## Table of lattice parameter a and band gap for crystals with the spinel structure that contain selenium

Here we list lattice parameter a and band gap for 9 crystals with the spinel structure that contain selenium. The calculations used PBEsol and were run in Quantum ESPRESSO 7.5.

```
crystal     a (Å)  band gap (eV)
ZnAl2Se4  10.5502           1.49
Zr2CuSe4  10.7764           0.00
Mn2ZnSe4  10.4560           0.00
Cr2CdSe4  10.6826           0.16
FeNi2Se4   9.7682           0.00
CaCo2Se4  10.5079           0.55
Zr2AuSe4  11.0477           0.00
MgCr2Se4  10.6071           0.71
Y2MgSe4   11.5367           1.22
```

Compare ZnAl2Se4 (lattice parameter a 10.5502 Å, band gap 1.49 eV) with CaCo2Se4 (lattice parameter a 10.5079 Å, band gap 0.55 eV). The lattice parameter a is close, the band gap is clearly different. The band gap does not follow the lattice parameter a in any clear way in these data.